Comparing density and volume per atom across crystals of space group R3m

Below, the table shows the density and volume per atom of 10 crystals of space group R3m, as we calculate them with MACE-MPA-0 in MACE 0.3.16. We obtain the mean atomic mass from the formula, not from the calculations.

| crystal | mean atomic mass (u) | density (g/cm³) | volume per atom (Å³) |
|---|---|---|---|
| Ca2Zn2CdO5 | 40.33 | 4.30 | 15.59 |
| LaFeS3 | 58.19 | 4.72 | 20.49 |
| Al4Sb2PN | 49.55 | 3.77 | 21.82 |
| Zn4HgSeS4 | 66.93 | 5.01 | 22.19 |
| Al2Ga3Sb2As3 | 73.14 | 4.68 | 25.97 |
| CdGeTeSe | 97.90 | 6.08 | 26.73 |
| MnCrTe2 | 90.53 | 4.72 | 31.87 |
| SnSb7 | 121.38 | 6.25 | 32.26 |
| Ga2In5Sb7 | 111.85 | 5.41 | 34.31 |
| NaBiSe2 | 97.48 | 4.58 | 35.32 |

- Crystals with a higher density tend to have a higher mean atomic mass as well.
- Compared with NaBiSe2, Zn4HgSeS4 goes against the trend. It has a higher density, 5.01 g/cm³ instead of 4.58 g/cm³, and still its mean atomic mass of 66.93 u is lower than the 97.48 u of NaBiSe2.
- Although its atoms are heavier, NaBiSe2 is less dense than Zn4HgSeS4 because each atom occupies more space (35.32 Å³ compared with 22.19 Å³). Density equals mean atomic mass over volume per atom, so this difference decides the result.
- The highest density we find is that of SnSb7, 6.25 g/cm³, and the lowest density is that of Al4Sb2PN, 3.77 g/cm³.